These are calculated values, not measured ones: net spin moment per atom, density of states near the Fermi level and degree of spin polarisation near the Fermi level for 10 crystals that contain manganese, computed with WC using FLEUR. The crystal structures were relaxed with PBEsol beforehand, and these calculations use those geometries. The calculations do not produce the mean atomic mass. It is taken from the formula.

```
crystal     structure  net moment per atom (μB)  DOS within 0.2 eV of the Fermi level (states/eV per atom)  degree of spin polarisation (%)  mean atomic mass (u)
MnTe      zinc blende                     2.419                                                        0.6                               57                    91
MnPt        CsCl type                     2.219                                                        0.6                               39                   125
MnCo2     cubic Laves                     2.187                                                        1.1                               49                    58
MnFe             Cmme                     1.392                                                        1.4                               43                    55
MnCo4Ni3        P-4m2                     1.380                                                        1.0                               24                    58
MnCo2Si       Heusler                     1.250                                                        0.3                               98                    50
Mn2Co2N        P4/mmm                     1.167                                                        1.4                               14                    48
Mn3CdGe2       P6/mmm                     1.141                                                        0.7                               38                    70
SrMn2As2        P-3m1                     0.936                                                        0.7                                0                    69
MnCoGe       P6_3/mmc                     0.929                                                        0.8                               12                    62
```

Of all entries, MnCo2Si has the highest degree of spin polarisation near the Fermi level (98 %), while the degree of spin polarisation near the Fermi level of SrMn2As2 is lowest (0 %). There is a tendency for the net spin moment per atom to be larger where the degree of spin polarisation near the Fermi level is higher. The trend breaks for MnCo2Si and MnPt. Although MnCo2Si has the higher degree of spin polarisation near the Fermi level of the two (98 % and 39 %), its net spin moment per atom is smaller, at 1.250 μB against 2.219 μB.